The table below lists the density and mean nearest-neighbour distance of 12 crystals that contain silicon, calculated with optPBE-vdW in VASP. The column with the mean atomic mass is derived from the formula, not from the calculated results.

| crystal | structure | mean atomic mass (u) | density (g/cm³) | mean nearest-neighbour distance (Å) |
|---|---|---|---|---|
| SiS2 | Ibam | 30.74 | 2.00 | 2.1549 |
| AlSiS | R-3m | 29.04 | 2.18 | 2.3508 |
| CdSiN2 | R-3m | 42.13 | 4.34 | 1.8164 |
| Zn2SiSnAs4 | I-4 | 72.16 | 4.87 | 2.4692 |
| SrSiO3 | cubic perovskite | 32.74 | 5.36 | 2.0042 |
| Cu2SiTe3 | Imm2 | 89.66 | 5.45 | 2.5789 |
| Ni3IrSi8 | Pm-3m | 49.41 | 5.80 | 2.3842 |
| Zn2SiSnBi4 | I-4 | 139.18 | 6.73 | 2.7832 |
| NiIr3Si8 | Pm-3m | 71.67 | 7.80 | 2.4010 |
| IrSi2 | fluorite | 82.80 | 8.67 | 2.4907 |
| TaSi2 | Fddd | 79.04 | 8.70 | 2.5490 |
| Ru2SiGe | Heusler | 75.71 | 9.29 | 2.5795 |

Mean nearest-neighbour distance and mean atomic mass follow each other loosely: the crystals with a larger mean nearest-neighbour distance are mostly those with a higher mean atomic mass. An exception is found for AlSiS and CdSiN2: AlSiS has the larger mean nearest-neighbour distance of the two (2.3508 Å against 1.8164 Å), yet its mean atomic mass is lower (29.04 u against 42.13 u). Likewise, for Ru2SiGe and IrSi2 the mean nearest-neighbour distance is larger for Ru2SiGe (2.5795 Å against 2.4907 Å), while the mean atomic mass of Ru2SiGe is lower (75.71 u against 82.80 u). The smallest mean nearest-neighbour distance is obtained for CdSiN2 (1.8164 Å) and the largest mean nearest-neighbour distance for Zn2SiSnBi4 (2.7832 Å).